### Band gap, minimum optical phonon frequency, formation energy and maximum zone-centre phonon frequency without LO shift for crystals that contain rubidium

Below are band gap, minimum optical phonon frequency, formation energy and maximum zone-centre phonon frequency without LO shift of 8 crystals that contain rubidium. All values were calculated with LDA in VASP.

| crystal | band gap (eV) | min. optical phonon at Γ (cm⁻¹) | formation energy (eV/atom) | max. phonon at Γ, no LO shift (cm⁻¹) |
|---|---|---|---|---|
| Rb2CdSe2O6 (R-3m) | 4.003 | 48 | -1.5571 | 808.4 |
| RbKGe2O3 (R-3m) | 1.082 | 62 | -1.7312 | 733.3 |
| RbKPb2O3 (R-3m) | 1.365 | -134 | -1.4457 | 668.7 |
| Cs2RbTaSe8 (I-42m) | 0.470 | 12 | -0.7245 | 296.6 |
| RbZn2Al2 (I4/mmm) | 0.000 | 38 | 0.1544 | 247.1 |
| Rb2PdTe2 (Immm) | 0.517 | 43 | -0.8158 | 210.1 |
| RbPbIBrCl (Pmmm) | 0.959 | -58 | -1.3949 | 165.4 |
| RbKIBr (R3m) | 3.664 | 66 | -1.8680 | 130.4 |

The band gap and the formation energy tend to move in opposite directions: a larger band gap mostly comes with a lower formation energy. Rb2CdSe2O6 does not fit this trend. Its band gap is larger than that of RbKGe2O3 (4.003 eV against 1.082 eV), yet its formation energy is higher (-1.5571 eV/atom against -1.7312 eV/atom). Split by whether they contain potassium, the crystals give mean formation energy values of -1.6816 eV/atom (3 crystals) and -0.8676 eV/atom (the rest). The highest formation energy belongs to RbZn2Al2 (0.1544 eV/atom), the lowest to RbKIBr (-1.8680 eV/atom). Imaginary phonon frequencies appear in the table with a minus sign. Their presence means the structure cannot be stable in this form.